This table gives the basal-plane Drude plasma energy and phonon-limited resistivity at 300 K of 11 crystals of space group I4_1/amd. The figures were calculated, using r2SCAN within the unnamed code.

| crystal | basal-plane Drude plasma energy (eV) | resistivity from phonons at 300 K (μΩ cm) |
|---|---|---|
| Sc2N | 2.240 | 97.11 |
| LaGa2 | 3.900 | 66.49 |
| Sc2O | 2.292 | 53.35 |
| MoB2 | 7.966 | 32.65 |
| TiAl | 2.748 | 26.06 |
| NbAl | 3.785 | 22.69 |
| LaSi2 | 5.037 | 20.96 |
| Sn | 9.310 | 10.92 |
| NbB2 | 8.357 | 9.46 |
| TaB2 | 9.095 | 9.16 |
| Si | 10.468 | 7.73 |

As a general trend, a crystal with a higher phonon-limited resistivity at 300 K tends to have a lower basal-plane Drude plasma energy. One case running against this is LaGa2, whose phonon-limited resistivity at 300 K (66.49 μΩ cm) exceeds that of TiAl (26.06 μΩ cm) while its basal-plane Drude plasma energy (3.900 eV) is higher than that of TiAl (2.748 eV).